The lattice parameter c, mean nearest-neighbour distance and density of states near the Fermi level of crystals of space group Cmmm that contain nitrogen

The lattice parameter c, mean nearest-neighbour distance and density of states near the Fermi level of 18 crystals of space group Cmmm that contain nitrogen were computed with PBE. VASP was used for all runs, and the table shows the results.

| crystal | c (Å) | mean nearest-neighbour distance (Å) | DOS within 0.2 eV of the Fermi level (states/eV per atom) |
|---|---|---|---|
| TiMoN | 2.9827 | 2.0334 | 0.78 |
| Ti4CN3 | 3.0169 | 2.1255 | 0.38 |
| TiTaN | 3.0736 | 2.0827 | 0.55 |
| Ti4CN | 3.0875 | 2.0953 | 0.58 |
| HfWN | 3.0970 | 2.1063 | 0.65 |
| HfSiN | 3.0973 | 2.1189 | 0.52 |
| Hf2TiTaN4 | 3.1372 | 2.2151 | 0.41 |
| Ta4CN3 | 3.1471 | 2.1886 | 0.35 |
| HfTiN | 3.1537 | 2.1402 | 0.47 |
| Hf3TiN4 | 3.1726 | 2.2321 | 0.37 |
| ZrTiN | 3.1760 | 2.1585 | 0.54 |
| NbBrN | 3.1969 | 2.2440 | 0.50 |
| Zr3TiN4 | 3.2029 | 2.2386 | 0.41 |
| Zr3VN4 | 3.2205 | 2.2372 | 0.39 |
| Zr4CN3 | 3.2712 | 2.3047 | 0.29 |
| ZrHfN | 3.2789 | 2.2473 | 0.46 |
| HfW3N4 | 3.4436 | 2.1607 | 0.47 |
| Al4As3N | 3.5894 | 2.3197 | 0.35 |

Of all crystals in the table, TiMoN has the highest density of states near the Fermi level and Zr4CN3 the lowest. In general, a higher density of states near the Fermi level goes with a smaller mean nearest-neighbour distance.

An exception to the trend: NbBrN has a higher density of states near the Fermi level than Ti4CN3 (0.50 states/eV per atom against 0.38 states/eV per atom), but a larger mean nearest-neighbour distance (2.2440 Å against 2.1255 Å). ZrHfN and Ta4CN3 also break the trend. ZrHfN has the higher density of states near the Fermi level (0.46 states/eV per atom against 0.35 states/eV per atom), but its mean nearest-neighbour distance is larger (2.2473 Å against 2.1886 Å).